# Maximum zone-centre phonon frequency without LO shift and volume per atom of crystals of four elements

The table lists the maximum zone-centre phonon frequency without LO shift and volume per atom of 12 crystals of four elements, calculated with PBE in Quantum ESPRESSO 7.5.

```
crystal     structure  max. phonon at Γ, no LO shift (cm⁻¹)  volume per atom (Å³)
CaPbPI           Pmm2                                 272.4                  42.0
GaInHgTe4         I-4                                 193.1                  35.8
InAuTeSe         P3m1                                 207.3                  31.7
Cd3TeSeS         P3m1                                 252.0                  30.6
MgZn2CdSe4      P-42m                                 284.3                  25.8
Mg2ZnCdS4       I-42m                                 332.2                  23.0
Ba2ScNbO6       Fm-3m                                 759.1                  14.3
Sr2HfTiO6        I4/m                                 799.9                  13.1
ScAl2InN4         I-4                                 658.5                  12.8
MgZnNF          P-6m2                                 412.3                  12.3
AlGaIn2O6       P-6m2                                 695.0                  11.6
Ti2AlCuO6          R3                                 694.1                  10.1
```

A higher maximum zone-centre phonon frequency without LO shift mostly goes with a smaller volume per atom. Compared with MgZnNF, Ba2ScNbO6 has the higher maximum zone-centre phonon frequency without LO shift (759.1 cm⁻¹ against 412.3 cm⁻¹) and still the larger volume per atom (14.3 Å³ against 12.3 Å³). Of the crystals listed, Sr2HfTiO6 has the highest maximum zone-centre phonon frequency without LO shift, at 799.9 cm⁻¹, and GaInHgTe4 the lowest, at 193.1 cm⁻¹.